Results for crystals that contain chlorine: volume per atom, band gap, static permittivity and electronic permittivity

The table lists the volume per atom, band gap, static permittivity and electronic permittivity of 9 crystals that contain chlorine, which we calculate with PBE+D3(BJ) in the unnamed code.

| crystal | volume per atom (Å³) | band gap (eV) | static relative permittivity | electronic relative permittivity |
|---|---|---|---|---|
| La2I3Cl3 (Amm2) | 31.43 | 1.9 | 11.28 | 5.08 |
| YCl3 (C2/m) | 30.23 | 4.6 | 5.73 | 2.93 |
| LuCl3 (C2/m) | 28.77 | 4.8 | 5.65 | 2.99 |
| HfCl4 (C2/c) | 27.48 | 3.8 | 5.67 | 3.25 |
| ScTaCl8 (P2) | 26.65 | 2.1 | 6.52 | 3.53 |
| Au2BrCl (I4_1md) | 26.33 | 1.6 | 6.00 | 5.63 |
| MgCdCl4 (C2/m) | 23.74 | 3.9 | 6.35 | 3.18 |
| Zr2TiSnN4Cl4 (Fmm2) | 18.98 | 1.3 | 28.72 | 6.15 |
| HfNCl (R-3m) | 17.00 | 2.2 | 11.01 | 5.19 |

In most cases, a larger band gap goes with a lower electronic permittivity. The tendency does not hold for LuCl3 and YCl3. Although LuCl3 has the larger band gap of the two, 4.8 eV against 4.6 eV, its electronic permittivity of 2.99 is higher than the 2.93 of YCl3.